Using UPET with PET-MAD-S 1.6, we computed the mean nearest-neighbour distance, elastic constant C13 and longitudinal speed of sound for a set of 11 crystals that contain mercury, listed in the table that follows.

```
crystal      structure  mean nearest-neighbour distance (Å)  C13 (GPa)  longitudinal speed of sound (km/s)
Hg3SeS2          I-4m2                               2.5942      46.86                                3.00
Hg5TeS4          I-4m2                               2.6041      45.75                                3.01
Mg2Zn2HgSe5      I-4m2                               2.5204      43.97                                3.97
MgZn6HgS8         P3m1                               2.3580      43.75                                4.91
Zn2Hg2SeS3        P3m1                               2.4421      42.29                                3.73
MgCd2HgSe4       I-42m                               2.6101      41.42                                3.49
MgHgS2            P3m1                               2.4930      39.16                                3.98
Hg4Te3Se         P-4m2                               2.7931      36.18                                2.66
Ac4LiHgGe2        R-3m                               3.3622      34.16                                2.50
Zn5HgTe3S3        P3m1                               2.4679      33.28                                3.98
Mg2Hg2TeSe3       P3m1                               2.6390      29.74                                3.30
```

- There is a general tendency for a larger mean nearest-neighbour distance to come with a lower longitudinal speed of sound, with some exceptions.
- Not every crystal fits, though. MgCd2HgSe4 has a mean nearest-neighbour distance of 2.6101 Å against 2.5942 Å for Hg3SeS2, but its longitudinal speed of sound, at 3.49 km/s, is higher than the 3.00 km/s of Hg3SeS2.
- The largest mean nearest-neighbour distance belongs to Ac4LiHgGe2 and the smallest mean nearest-neighbour distance to MgZn6HgS8, with 3.3622 Å and 2.3580 Å respectively.